# Data on sheets that contain sulfur: effective electron mass and energy above the bulk

The table below lists the effective electron mass and energy above the bulk of 8 sheets that contain sulfur, calculated with rev-vdW-DF2 in VASP.

| crystal | form | electron mass (mₑ) | energy above the bulk (J/m²) |
|---|---|---|---|
| InS | 2 layers | 0.21 | 0.258 |
| Sc2Ge2S5 | 2 layers | 0.26 | 0.288 |
| SnS2 | 3 layers | 0.40 | 0.295 |
| ZrS2 | 3 layers | 0.50 | 0.341 |
| Ga2SeS | 2 layers | 0.17 | 0.251 |
| CrPS4 | 2 layers | 0.88 | 0.307 |
| ZrPtSe2S2 | single layer | 0.41 | 0.348 |
| Ga4TeSeS2 | single layer | 0.19 | 0.257 |

On the whole, the energy above the bulk follows the effective electron mass, with a larger effective electron mass usually accompanied by a higher energy above the bulk. One case against the tendency: CrPS4, with a larger effective electron mass than ZrPtSe2S2 (0.88 mₑ against 0.41 mₑ), has an energy above the bulk of 0.307 J/m², which is lower than the 0.348 J/m² of ZrPtSe2S2. Among these crystals, the highest energy above the bulk belongs to ZrPtSe2S2, at 0.348 J/m², and the lowest to Ga2SeS, at 0.251 J/m².